Computed densities of selected crystals of the Cu3Au type

The table lists the densities of 9 crystals of the Cu3Au type, calculated with WC in SIESTA. The column for mean atomic mass is derived from the formula and does not depend on the calculations.

```
crystal  mean atomic mass (u)  density (g/cm³)
NaSn3                    94.8              6.0
NaIn3                    91.9              6.1
CaIn3                    96.1              6.3
SrIn3                   108.0              6.5
BaIn3                   120.4              6.6
LaIn3                   120.8              7.6
NaBi3                   162.5              9.0
PdRh3                   103.8             12.4
LiAu3                   149.5             15.5
```

Across the table, density and mean atomic mass tend to increase together: crystals with a higher density mostly have a higher mean atomic mass. PdRh3 and BaIn3 depart from this tendency. PdRh3 has the higher density (12.4 g/cm³ against 6.6 g/cm³), yet its mean atomic mass (103.8 u) is lower than that of BaIn3 (120.4 u). Density equals the mean atomic mass divided by the volume per atom. For BaIn3 the heavier atoms are more than offset by the larger volume per atom, 30.15 Å³ against 13.91 Å³ for PdRh3, so BaIn3 is the less dense of the two. Along CaIn3 6.3 g/cm³, SrIn3 6.5 g/cm³, BaIn3 6.6 g/cm³, where one element descends its group in the periodic table, every step raises the density.